**Films with (110) faces: work function and density of states near the Fermi level**

We calculated the work function and density of states near the Fermi level of 17 films with (110) faces. The method was PBEsol, and the program was VASP 6.6.1.

| crystal | crystal structure | film | work function (eV) | DOS within 0.2 eV of the Fermi level (states/eV per atom) |
|---|---|---|---|---|
| Ti(110) | fcc | 17.2 Å | 3.383 | 1.6 |
| Nb6C5(110) | C2/m | 13.5 Å | 3.358 | 0.4 |
| LaSb(110) | rock salt | 11.4 Å | 3.592 | 0.4 |
| LiNi2Ag(110) | – | 8 Å, Li at the surface | 3.422 | 1.3 |
| FeCoSi4(110) | – | 8 Å, Co at the surface | 4.895 | 0.8 |
| HgRu2Si(110) | P4/mmm | 8.3 Å | 4.830 | 1.1 |
| CuRh2(110) | – | 8 Å, Cu at the surface | 4.856 | 1.4 |
| AlGa2Cu2Si(110) | – | 8 Å, Si at the surface | 4.734 | 0.4 |
| LaPtGe(110) | I4_1md | 6.0 Å | 3.574 | 0.7 |
| Al3Ag2(110) | – | 7 Å, Ag at the surface | 4.495 | 0.3 |
| In2Te(110) | – | 12 Å, In at the surface | 4.222 | 0.4 |
| CoCu2(110) | I4/mmm | 6.9 Å | 4.686 | 0.9 |
| NiAu2(110) | – | 9 Å, Ni at the surface | 4.787 | 1.2 |
| Al2CuIr(110) | Cmme | 8.6 Å | 4.783 | 0.4 |
| NiCuSe2S2(110) | P2/m | 11.6 Å | 5.016 | 0.6 |
| Ti2AlCu(110) | Pmmm | 6.9 Å | 4.367 | 1.1 |
| TaTe3Se(110) | – | 9 Å, Se at the surface | 4.228 | 0.4 |

Of all crystals listed, Ti(110) has the highest density of states near the Fermi level (1.6 states/eV per atom). Al3Ag2(110) has the lowest density of states near the Fermi level (0.3 states/eV per atom). The data give no sign of a systematic connection between density of states near the Fermi level and work function.